# Computed densities of states near the Fermi level of crystals of space group Pmm2

Calculations with LDA in GPAW gave the densities of states near the Fermi level of 8 crystals of space group Pmm2, which are listed in the table. The structures used here had first been relaxed with PBE+D3(BJ). Unlike the other columns, the mean atomic mass came directly from the formula of each crystal.

| crystal | mean atomic mass (u) | DOS within 0.2 eV of the Fermi level (states/eV per atom) |
|---|---|---|
| Al2GaPN4 | 26.34 | 0.16 |
| ZrTiP2Cl2 | 45.32 | 0.18 |
| InB3AsN3 | 33.02 | 0.20 |
| CuSn3O4 | 60.46 | 0.23 |
| MgGeI2O2 | 63.79 | 0.38 |
| HfSnPbC | 129.10 | 0.47 |
| MgPbI2O2 | 86.22 | 0.47 |
| VSnPbC | 97.22 | 0.67 |

The density of states near the Fermi level was highest for VSnPbC and lowest for Al2GaPN4, with values of 0.67 states/eV per atom and 0.16 states/eV per atom. In most pairs of crystals, the one with the higher density of states near the Fermi level also had the higher mean atomic mass. Not every pair followed it. InB3AsN3 had a higher density of states near the Fermi level than ZrTiP2Cl2 (0.20 states/eV per atom against 0.18 states/eV per atom), but a mean atomic mass of 33.02 u, which was lower than the 45.32 u of ZrTiP2Cl2. The 3 crystals that contain lead had a mean density of states near the Fermi level of 0.54 states/eV per atom, the others one of 0.23 states/eV per atom.